This entry collects elastic constant C44, bulk modulus, mean nearest-neighbour distance and elastic constant C13 of 7 crystals that contain selenium. We calculated everything with Stillinger-Weber, using LAMMPS.

```json
[
  {"crystal": "Hg5Te2Se3", "structure": "R3m", "C44 (GPa)": 15.01, "bulk modulus (GPa)": 47.01, "mean nearest-neighbour distance (Å)": 2.6657, "C13 (GPa)": 34.0},
  {"crystal": "Hg6Te2SeS3", "structure": "P3m1", "C44 (GPa)": 16.99, "bulk modulus (GPa)": 52.85, "mean nearest-neighbour distance (Å)": 2.5929, "C13 (GPa)": 40.4},
  {"crystal": "Hg6Se5S", "structure": "P3m1", "C44 (GPa)": 17.68, "bulk modulus (GPa)": 54.12, "mean nearest-neighbour distance (Å)": 2.6067, "C13 (GPa)": 38.2},
  {"crystal": "Cd3HgTe2Se2", "structure": "P3m1", "C44 (GPa)": 20.34, "bulk modulus (GPa)": 47.20, "mean nearest-neighbour distance (Å)": 2.6705, "C13 (GPa)": 30.1},
  {"crystal": "Cd3Hg2SeS4", "structure": "R3m", "C44 (GPa)": 28.54, "bulk modulus (GPa)": 60.97, "mean nearest-neighbour distance (Å)": 2.5386, "C13 (GPa)": 36.6},
  {"crystal": "Zn3CdSe3S", "structure": "R3m", "C44 (GPa)": 31.49, "bulk modulus (GPa)": 73.79, "mean nearest-neighbour distance (Å)": 2.4307, "C13 (GPa)": 44.6},
  {"crystal": "ZnCd2Se2S", "structure": "I-4m2", "C44 (GPa)": 34.86, "bulk modulus (GPa)": 59.93, "mean nearest-neighbour distance (Å)": 2.5035, "C13 (GPa)": 40.0}
]
```

In most cases the crystal with the larger mean nearest-neighbour distance has the lower bulk modulus. Hg6Se5S and Hg6Te2SeS3 don't fit this. The mean nearest-neighbour distance of Hg6Se5S is larger (2.6067 Å vs. 2.5929 Å), but its bulk modulus of 54.12 GPa is higher than the 52.85 GPa of Hg6Te2SeS3. The bulk modulus of Zn3CdSe3S is highest in the table at 73.79 GPa, while that of Hg5Te2Se3 is lowest at 47.01 GPa.